For 15 crystals that contain nitrogen I ran r2SCAN calculations in the unnamed code. The table shows the resulting shear modulus, volume per atom and Debye temperature.

| crystal | shear modulus (GPa) | volume per atom (Å³) | elastic Debye temperature (K) |
|---|---|---|---|
| TaVN2 (Imm2) | 255.3 | 9.7 | 739 |
| TaNbN2 (P-6m2) | 244.2 | 10.6 | 683 |
| HfNb2WN4 (P-6m2) | 182.1 | 10.7 | 593 |
| MoN (WC type) | 178.5 | 10.1 | 683 |
| Zr4CN3 (Pm-3m) | 166.9 | 12.3 | 696 |
| Hf3MoN4 (P-6m2) | 129.8 | 11.2 | 475 |
| ZrTi3N2 (Amm2) | 117.4 | 13.2 | 647 |
| W2P3N (Cm) | 98.9 | 14.6 | 450 |
| Ga3InN4 (P-43m) | 92.0 | 12.3 | 545 |
| Al5AsP3N (Imm2) | 55.9 | 18.4 | 554 |
| SnN3 (R-3m) | 55.2 | 10.9 | 450 |
| ScInN2 (Cm) | 48.4 | 14.9 | 414 |
| GaInAsN (I2_12_12_1) | 46.1 | 18.7 | 345 |
| HfSiN2O (P2_1) | 44.8 | 15.5 | 384 |
| Ca6AuSiN2 (Fm-3m) | 39.2 | 22.1 | 382 |

Crystals with a larger volume per atom mostly have a lower shear modulus, though not in every case. I'd point to ZrTi3N2 and SnN3 as one exception. The volume per atom is 13.2 Å³ for ZrTi3N2 and 10.9 Å³ for SnN3, while the shear modulus is 117.4 GPa for ZrTi3N2 and 55.2 GPa for SnN3, so the shear modulus of ZrTi3N2 is higher despite its larger volume per atom. Of all the entries, Ca6AuSiN2 comes out with the largest volume per atom (22.1 Å³), while the smallest volume per atom belongs to TaVN2 (9.7 Å³).